Table 1 lists the lattice parameter a, Poisson's ratio and minimum direct gap of 9 crystals with the rock-salt structure, calculated at the LDA level with Quantum ESPRESSO.

```
crystal  a (Å)  Poisson's ratio  minimum direct gap (eV)
BN        3.46           0.1652                    5.826
MgO       4.16           0.1873                    5.038
MgS       5.13           0.2158                    3.824
MgSe      5.39           0.2222                    2.595
CaO       4.71           0.2249                    3.812
LiI       5.80           0.2290                    4.503
LiBr      5.31           0.2305                    5.148
SrS       5.90           0.2389                    2.617
SrSe      6.12           0.2401                    2.494
```

SrSe shows the highest Poisson's ratio in the set, 0.2401, and BN the lowest, 0.1652. There is a clear tendency for the lattice parameter a to be larger in crystals whose Poisson's ratio is higher. One departure from this trend involves CaO and MgS: although the Poisson's ratio of CaO is higher (0.2249 versus 0.2158), its lattice parameter a, 4.71 Å, is smaller than that of MgS, 5.13 Å. For MgO 0.1873, MgS 0.2158, MgSe 0.2222, each step down the group raises the Poisson's ratio.